Crystals that contain magnesium, calculated band gap, effective electron mass and effective hole mass

For 12 crystals that contain magnesium, the band gap, effective electron mass and effective hole mass below were calculated with PBE using CP2K 2026.2.

| crystal | structure | band gap (eV) | electron mass (mₑ) | hole mass (mₑ) |
|---|---|---|---|---|
| CaMgRh4O8 | F-43m | 1.03 | 1.04 | 3.381 |
| Mg2ZrHfS6 | R3 | 1.71 | 1.00 | 0.608 |
| MgZr2ZnO6 | R3 | 4.22 | 0.61 | 1.785 |
| MgHfO3 | Cmcm | 3.05 | 0.38 | 1.085 |
| MgPbO2 | P4/nmm | 1.69 | 0.28 | 0.761 |
| MgGa2O4 | spinel | 2.90 | 0.27 | 1.486 |
| Mg4Te2SeS | P4/mmm | 0.78 | 0.25 | 0.499 |
| Mg4TeSe2S | I-42m | 2.16 | 0.18 | 0.553 |
| MgZn4S5 | R3m | 2.10 | 0.18 | 0.465 |
| Mg6TeSe5 | P3m1 | 1.39 | 0.18 | 0.492 |
| MgZnCd2S4 | P3m1 | 1.46 | 0.16 | 0.427 |
| MgZnCd2Se4 | I-4 | 1.02 | 0.10 | 0.247 |

Effective hole mass and effective electron mass tend to rise together: a larger effective hole mass mostly means a larger effective electron mass. The tendency fails for MgGa2O4 compared with Mg2ZrHfS6: effective hole mass 1.486 mₑ against 0.608 mₑ, yet effective electron mass 0.27 mₑ against 1.00 mₑ, so its effective electron mass is smaller despite its larger effective hole mass. Crystals that contain selenium (4 in the table) average 0.18 mₑ in effective electron mass, the remaining ones 0.49 mₑ.